For 7 crystals that contain ruthenium, the table gives the density of states near the Fermi level and Fermi velocity as obtained from PBEsol calculations carried out with Elk 10.4.9. These calculations start from structures relaxed with r2SCAN, not with the method used for the properties themselves. No calculation enters the mean atomic mass. It follows from the formula of each crystal.

<table>
<tr><th>crystal</th><th>structure</th><th>DOS within 0.2 eV of the Fermi level (states/eV per atom)</th><th>mean Fermi velocity (×10⁵ m/s)</th><th>mean atomic mass (u)</th></tr>
<tr><td>TiRu</td><td>CsCl type</td><td>0.25</td><td>7.18</td><td>74.5</td></tr>
<tr><td>ZrRu</td><td>CsCl type</td><td>0.31</td><td>6.66</td><td>96.1</td></tr>
<tr><td>AlRu</td><td>CsCl type</td><td>0.78</td><td>5.63</td><td>64.0</td></tr>
<tr><td>RhRu</td><td>P4/nmm</td><td>1.07</td><td>5.42</td><td>102.0</td></tr>
<tr><td>TaRu3</td><td>Cu3Au type</td><td>1.12</td><td>4.78</td><td>121.0</td></tr>
<tr><td>VRu3</td><td>Cu3Au type</td><td>1.18</td><td>4.39</td><td>88.5</td></tr>
<tr><td>VRu</td><td>Imma</td><td>0.92</td><td>3.53</td><td>76.0</td></tr>
</table>

The highest Fermi velocity in the table belongs to TiRu (7.18 ×10⁵ m/s), the lowest to VRu (3.53 ×10⁵ m/s). On the whole, the density of states near the Fermi level is lower where the Fermi velocity is higher. TaRu3 and VRu show that the rule can fail. The Fermi velocity is higher for TaRu3 (4.78 ×10⁵ m/s) than for VRu (3.53 ×10⁵ m/s), whereas the density of states near the Fermi level is higher for TaRu3 (1.12 states/eV per atom) than for VRu (0.92 states/eV per atom).